### Net spin moment per atom and degree of spin polarisation near the Fermi level of crystals that contain manganese

Here we consider 9 crystals that contain manganese and report their net spin moment per atom and degree of spin polarisation near the Fermi level, which were calculated at the LDA level with GPAW 26.7.0. The geometries were taken from an earlier relaxation with PBEsol. The mean atomic mass is not a result of the calculations but follows directly from the chemical formula.

```json
[
  {"crystal": "MnPt5", "structure": "Cmmm", "net moment per atom (μB)": 0.72, "degree of spin polarisation (%)": 26.1, "mean atomic mass (u)": 171.7},
  {"crystal": "BaMn2Sb2", "structure": "I4/mmm", "net moment per atom (μB)": 1.35, "degree of spin polarisation (%)": 32.6, "mean atomic mass (u)": 98.1},
  {"crystal": "MnPd5", "structure": "Cmmm", "net moment per atom (μB)": 0.77, "degree of spin polarisation (%)": 20.8, "mean atomic mass (u)": 97.8},
  {"crystal": "MnNi5Pt2", "structure": "Cmmm", "net moment per atom (μB)": 0.80, "degree of spin polarisation (%)": 28.8, "mean atomic mass (u)": 92.3},
  {"crystal": "LaMn2Ge2", "structure": "I4/mmm", "net moment per atom (μB)": 0.71, "degree of spin polarisation (%)": 10.8, "mean atomic mass (u)": 78.8},
  {"crystal": "MnCr3Se4", "structure": "P2/m", "net moment per atom (μB)": 1.69, "degree of spin polarisation (%)": 15.5, "mean atomic mass (u)": 65.9},
  {"crystal": "MnNi5", "structure": "Cmmm", "net moment per atom (μB)": 0.91, "degree of spin polarisation (%)": 9.3, "mean atomic mass (u)": 58.1},
  {"crystal": "MnMoS3", "structure": "P2_1/m", "net moment per atom (μB)": 0.34, "degree of spin polarisation (%)": 0.8, "mean atomic mass (u)": 49.4},
  {"crystal": "MnCo2NiB4", "structure": "Pm", "net moment per atom (μB)": 0.06, "degree of spin polarisation (%)": 3.4, "mean atomic mass (u)": 34.3}
]
```

A higher mean atomic mass generally goes along with a higher degree of spin polarisation near the Fermi level in this set. Among the departures from this tendency is MnPt5. Its mean atomic mass of 171.7 u exceeds the 98.1 u of BaMn2Sb2, whereas its degree of spin polarisation near the Fermi level (26.1 %) is lower than the 32.6 % found for BaMn2Sb2.

At one end of the range stands BaMn2Sb2, with a degree of spin polarisation near the Fermi level of 32.6 %, and at the other MnMoS3, with 0.8 %. In the sequence MnNi5 9.3 %, MnPd5 20.8 %, MnPt5 26.1 %, where only one element changes down a group, each step brings an increase in degree of spin polarisation near the Fermi level.